For 8 films with (0001) faces, the table gives the mean nearest-neighbour distance and surface energy as calculated with PET-MAD-S 1.6 in UPET.

```
crystal,crystal structure,film,mean nearest-neighbour distance (Å),surface energy (J/m²)
Ru(0001),hcp,8.5 Å,2.58,2.7
Zr3Hf(0001),P6_3/mmc,7.6 Å,3.08,1.9
Lu(0001),hcp,16.1 Å,3.36,1.2
Pb(0001),hcp,8.8 Å,3.43,0.4
Ni3S2(0001),R32,9.3 Å,2.20,1.3
Te(0001),P3_121,17.9 Å,2.77,0.5
Ag(0001),hcp,9.5 Å,2.90,0.9
BaSr4(0001),R-3m,17.2 Å,4.26,0.4
```

Crystals with a higher surface energy mostly have a smaller mean nearest-neighbour distance. The tendency fails for Zr3Hf(0001) against Te(0001): the surface energy of Zr3Hf(0001) is higher (1.9 J/m² versus 0.5 J/m²), and still its mean nearest-neighbour distance is larger (3.08 Å versus 2.77 Å). BaSr4(0001) has the largest mean nearest-neighbour distance in the table, 4.26 Å, and Ni3S2(0001) has the smallest mean nearest-neighbour distance, 2.20 Å.